## Calculated maximum atomic spin moment and lattice parameter a of crystals of space group P-6m2 that contain selenium

The following table summarizes the maximum atomic spin moment and lattice parameter a of 6 crystals of space group P-6m2 that contain selenium, as calculated with VASP at the rVV10 level. The values of the mean atomic mass follow from the formula of each crystal and are not computed quantities.

| crystal | mean atomic mass (u) | max. spin moment of an atom (μB) | a (Å) |
|---|---|---|---|
| NbFeSe2S2 | 62 | 1.6 | 3.3649 |
| V3MoSe8 | 73 | 0.9 | 3.3763 |
| NbFeTe2Se2 | 94 | 1.9 | 3.5864 |
| ReMoSe4 | 100 | 0.5 | 3.3923 |
| TaMnTe2Se2 | 108 | 2.8 | 3.5888 |
| TaFeTe2Se2 | 108 | 1.9 | 3.5522 |

The largest lattice parameter a in the table is found for TaMnTe2Se2 (3.5888 Å), and the smallest for NbFeSe2S2 (3.3649 Å). In most cases, the mean atomic mass is higher where the lattice parameter a is larger. An exception is found for NbFeTe2Se2 and ReMoSe4. The lattice parameter a of NbFeTe2Se2 is larger (3.5864 Å against 3.3923 Å), yet its mean atomic mass is lower (94 u against 100 u). A mean lattice parameter a of 3.5758 Å is obtained for the 3 crystals that contain tellurium, and one of 3.3778 Å for the remaining crystals.